### Computed volume per atom and density of crystals of space group Pm

The values of volume per atom and density in the table come from PET-OMAD-S calculations in UPET 0.3.1 on 17 crystals of space group Pm. Unlike the other columns, the mean atomic mass depends only on the formula.

```
crystal,volume per atom (Å³),mean atomic mass (u),density (g/cm³)
Al2GaBN4,9.5,23.8,4.2
ScAlGa2N4,11.8,33.4,4.7
Zr5Hf3C2N6,11.9,68.7,9.6
Si5C3,12.4,22.1,3.0
SiGeSnN4,13.0,39.4,5.0
TaNb2AsO10,13.3,43.0,5.4
Zr2TiNiSi4,15.6,50.2,5.4
AuPt,15.9,196.0,20.5
AlGa4In3P8,22.1,56.1,4.2
Al2Ga2As3P,22.1,56.1,4.2
Ge2TeS,24.3,76.2,5.2
Al3Ga3Sb2As4,24.8,69.4,4.7
Ge3Sn4C,25.0,88.1,5.8
AlIn3As2P2,25.3,72.9,4.8
Li2YSbTe3Se,26.3,85.8,5.4
Al4Ga3In3Sb10,30.5,94.0,5.1
GePbTe2,30.9,133.8,7.2
```

- GePbTe2 shows the largest volume per atom in the table (30.9 Å³), while Al2GaBN4 shows the smallest (9.5 Å³).
- A higher mean atomic mass tends to go with a larger volume per atom in this set.
- An exception is AuPt, whose mean atomic mass of 196.0 u is higher than that of AlIn3As2P2 (72.9 u), while its volume per atom, 15.9 Å³, is smaller than that of AlIn3As2P2, 25.3 Å³.
- The mean volume per atom reaches 11.6 Å³ among the 4 crystals that contain nitrogen and 22.2 Å³ among the rest.